Calculations with PET-MAD-S 1.6 in UPET provided the volume per atom, formation energy and density for the 13 crystals of four elements in the following table. The mean atomic mass is not a result of the calculations but follows directly from the formula. A calculated result does not mean that a crystal can be made. Some entries here exist only on paper.

| crystal | volume per atom (Å³) | formation energy (eV/atom) | density (g/cm³) | mean atomic mass (u) |
|---|---|---|---|---|
| MgZn5Pb2Te8 (P3m1) | 32.950 | -0.54 | 5.63 | 112 |
| Cd8Te4Se3S (C2/m) | 25.149 | -0.52 | 6.93 | 105 |
| HfTaCN (P4/mmm) | 11.382 | -1.26 | 14.06 | 96 |
| AlGaInSb3 (Cm) | 31.018 | -0.24 | 5.15 | 96 |
| Ba2HI2F (P2_1/m) | 29.099 | -2.42 | 5.22 | 91 |
| Al3GaInSb5 (Cm) | 30.404 | -0.25 | 4.78 | 87 |
| LaZn3As2P (P-6m2) | 27.958 | -0.46 | 4.38 | 74 |
| TiTaNb2Si4 (Pmm2) | 15.630 | -0.36 | 7.00 | 66 |
| MgGeAsP (R3m) | 23.869 | -0.19 | 3.53 | 51 |
| ZrTi2SnS8 (C2/m) | 21.919 | -1.32 | 3.55 | 47 |
| ScAl2Ga3N6 (P31m) | 11.483 | -1.19 | 4.73 | 33 |
| ScGa2B3N6 (Cm) | 8.954 | -0.74 | 4.65 | 25 |
| Li3AgH8N4 (I-4) | 8.679 | -0.39 | 2.31 | 12 |

Where the volume per atom is larger, the mean atomic mass is in most cases higher too. One case against the tendency: MgGeAsP, with a larger volume per atom than HfTaCN (23.869 Å³ against 11.382 Å³), has a mean atomic mass of 51 u, which is lower than the 96 u of HfTaCN.